# Effective hole mass, effective electron mass and band gap of crystals that contain magnesium

Here we list effective hole mass, effective electron mass and band gap for 8 crystals that contain magnesium. The calculations used GLLB-SC and were run in GPAW. Structure relaxation was done with PBEsol prior to the calculations listed here. The column for mean atomic mass is taken from the formula. No calculation was needed for it.

| crystal | structure | mean atomic mass (u) | hole mass (mₑ) | electron mass (mₑ) | band gap (eV) |
|---|---|---|---|---|---|
| Ca2Mg2As2IBr | Pmm2 | 61 | 1.80 | 0.261 | 2.82 |
| MgSiN2 | Pna2_1 | 20 | 1.52 | 0.370 | 6.70 |
| Mg2SiSnN4 | I-4 | 31 | 1.11 | 0.301 | 3.98 |
| MgZn2S3 | I-4m2 | 42 | 0.54 | 0.237 | 4.33 |
| Mg2Cd4SeS5 | P3m1 | 61 | 0.49 | 0.214 | 2.20 |
| MgHg2PbS4 | P3m1 | 95 | 0.39 | 0.196 | 1.40 |
| MgCd3Te2Se2 | P3m1 | 97 | 0.37 | 0.153 | 1.07 |
| MgCd2HgTe4 | Cm | 120 | 0.23 | 0.104 | 1.50 |

The effective electron mass is largest for MgSiN2 and smallest for MgCd2HgTe4. The values are 0.370 mₑ and 0.104 mₑ. Sorting by mean atomic mass roughly reverses the order by effective electron mass. Crystals with a higher mean atomic mass mostly have a smaller effective electron mass. Compare Ca2Mg2As2IBr and MgZn2S3. Ca2Mg2As2IBr has the higher mean atomic mass, 61 u against 42 u. But its effective electron mass is larger, 0.261 mₑ against 0.237 mₑ.